**Crystals of space group Fmmm: Debye temperature, Poisson's ratio and volume per atom**

The table below lists the Debye temperature, Poisson's ratio and volume per atom of 15 crystals of space group Fmmm, all calculated with PBEsol in the unnamed code.

```
crystal,elastic Debye temperature (K),Poisson's ratio,volume per atom (Å³)
Cs2AgAuO2,137,0.335,26.2
In3Ru2Pb,283,0.284,21.3
Nb3W2,325,0.345,16.7
TaW6,361,0.298,15.9
Cr2Pd3Pt3,364,0.306,14.2
Nb2F,369,0.342,15.5
AlW2,369,0.299,15.3
HfTaSi,400,0.228,16.8
HfMoSi,429,0.255,15.9
Ti3TaMn4,459,0.314,13.0
ZrMoSi,499,0.251,16.1
NbMoSi,503,0.290,15.1
TiMoSi,574,0.257,14.5
TaW2Si6,581,0.185,13.7
VW2Si6,638,0.184,13.1
```

Of the crystals listed, Cs2AgAuO2 has the largest volume per atom, 26.2 Å³, and Ti3TaMn4 the smallest, 13.0 Å³. As a rule, though not always, a crystal with a larger volume per atom has a lower Debye temperature. ZrMoSi and Cr2Pd3Pt3 show that the rule can fail. The volume per atom is larger for ZrMoSi (16.1 Å³) than for Cr2Pd3Pt3 (14.2 Å³), whereas the Debye temperature is higher for ZrMoSi (499 K) than for Cr2Pd3Pt3 (364 K). Another case of this kind is HfTaSi compared with TaW6. Although the volume per atom of HfTaSi (16.8 Å³) is larger than that of TaW6 (15.9 Å³), the Debye temperature of HfTaSi (400 K) is higher than that of TaW6 (361 K). Only one element differs between the members of the series TiMoSi 14.5 Å³, ZrMoSi 16.1 Å³, HfMoSi 15.9 Å³, moving down a group, and the volume per atom goes up at some steps and down at others.